Calculations with rigid-ion Morse in LAMMPS 22 Jul 2025 give the surface energy and mean nearest-neighbour distance listed below for 12 films with (010) faces.

| crystal | crystal structure | film | surface energy (J/m²) | mean nearest-neighbour distance (Å) |
|---|---|---|---|---|
| SrCa4O5(010) | C2/m | 3.4 Å | 1.3 | 2.298 |
| CaSc2ZrO6(010) | P2_1/c | 5.1 Å | 1.2 | 2.061 |
| SrZnO2(010) | Pnma | 5.0 Å | 1.4 | 2.056 |
| TiSnO4(010) | Cmmm | 10.1 Å | 1.9 | 1.952 |
| SrCa3O4(010) | C2/m | 3.4 Å | 1.2 | 2.304 |
| Al2SiGeO7(010) | Cm | 7.9 Å | 2.4 | 1.696 |
| MgZn2O3(010) | Imm2 | 4.9 Å | 1.3 | 1.913 |
| GeO2(010) | Pbcn | 10.8 Å | 1.7 | 1.798 |
| Li2ZnGeO4(010) | C2/m | 4.4 Å | 1.9 | 1.864 |
| SnSiO4(010) | Cmmm | 6.4 Å | 1.8 | 1.806 |
| Al2O3(010) | Pbcn | 9.6 Å | 3.1 | 1.800 |
| MgZnO2(010) | Cm | 6.5 Å | 1.3 | 1.935 |

Crystals with a higher surface energy tend to have a smaller mean nearest-neighbour distance. One exception concerns TiSnO4(010) and GeO2(010). The surface energy is higher for TiSnO4(010) (1.9 J/m²) than for GeO2(010) (1.7 J/m²), while the mean nearest-neighbour distance of TiSnO4(010), at 1.952 Å, is larger than that of GeO2(010), at 1.798 Å.

The tendency is also not followed by SrZnO2(010) relative to MgZn2O3(010). At 1.4 J/m², the surface energy of SrZnO2(010) is higher than that of MgZn2O3(010) (1.3 J/m²), whereas the mean nearest-neighbour distance of SrZnO2(010), at 2.056 Å, is larger than that of MgZn2O3(010), at 1.913 Å. The largest mean nearest-neighbour distance in the table belongs to SrCa3O4(010), at 2.304 Å, and the smallest to Al2SiGeO7(010), at 1.696 Å.